Computed density, mean nearest-neighbour distance and band gap across crystals of three elements

This brief covers 7 crystals of three elements. Their density, mean nearest-neighbour distance and band gap were calculated with r2SCANh, run in the unnamed plane-wave code. Unlike the other columns, the mean atomic mass comes from the formula alone.

| crystal | density (g/cm³) | mean nearest-neighbour distance (Å) | mean atomic mass (u) | band gap (eV) |
|---|---|---|---|---|
| GeSnSe4 (I-4) | 4.649 | 2.3888 | 84.54 | 2.5 |
| Nb6PbO16 (Amm2) | 5.718 | 1.9592 | 44.37 | 2.9 |
| GdGaO3 (R3c) | 8.228 | 2.0134 | 54.99 | 5.7 |
| SrNb6O16 (Amm2) | 5.082 | 1.9575 | 39.18 | 3.0 |
| BaNb6O16 (Amm2) | 5.248 | 1.9608 | 41.34 | 2.9 |
| GdGa3O6 (R3) | 7.231 | 1.9626 | 46.24 | 4.5 |
| MgWO4 (P2/c) | 6.946 | 1.8650 | 45.36 | 4.7 |

The largest mean nearest-neighbour distance belongs to GeSnSe4 and the smallest mean nearest-neighbour distance to MgWO4. The mean nearest-neighbour distance and the mean atomic mass broadly move together: crystals with a larger mean nearest-neighbour distance generally have a higher mean atomic mass. BaNb6O16 and MgWO4 run against this: BaNb6O16 has the larger mean nearest-neighbour distance (1.9608 Å against 1.8650 Å), yet its mean atomic mass is lower, 41.34 u against 45.36 u.